Memo on volume per atom and density of crystals that contain phosphorus

The volume per atom and density of 15 crystals that contain phosphorus are tabulated below. I obtained them from calculations with PBE, carried out in VASP 6.6.1. Unlike the calculated columns, the mean atomic mass needs nothing beyond the formula.

```
crystal,structure,mean atomic mass (u),volume per atom (Å³),density (g/cm³)
Na2P3,R-3m,27.8,20.57,2.24
Al2P,rutile,28.3,20.42,2.30
Al2GaP3,P3m1,36.1,20.87,2.87
ScB2P3,Cmc2_1,26.6,14.94,2.96
Sr5P2,Immm,71.4,34.77,3.41
Cs2BaP2,P-3m1,93.0,42.72,3.62
Ge3P4,Cc,48.8,20.98,3.87
SbP2,C2/c,61.2,24.19,4.20
Ge3P4,P4/mmm,48.8,18.37,4.41
GaIn3P4,P-43m,67.3,24.99,4.47
Ga5As3P2,I-4m2,63.5,22.52,4.68
AlGaInTlP4,P1,67.5,23.86,4.70
InP,P4_322,72.9,21.31,5.68
Sb3P2,R-3m,85.4,23.70,5.99
PtP,wurtzite,113.0,19.14,9.81
```

PtP has the highest density in the table, at 9.81 g/cm³, and Na2P3 the lowest density, at 2.24 g/cm³. Sorting the table by density puts most crystals in a similar order by mean atomic mass, so a higher density usually means a higher mean atomic mass. One exception is Ga5As3P2: its density is higher than that of Cs2BaP2 (4.68 g/cm³ against 3.62 g/cm³), yet its mean atomic mass is lower (63.5 u against 93.0 u). Cs2BaP2 is the less dense of the two even though its atoms are heavier. The reason is its volume per atom, which is 42.72 Å³ for Cs2BaP2 and 22.52 Å³ for Ga5As3P2. I expect the PBE volumes to be slightly larger than measured ones, which makes the densities slightly too low.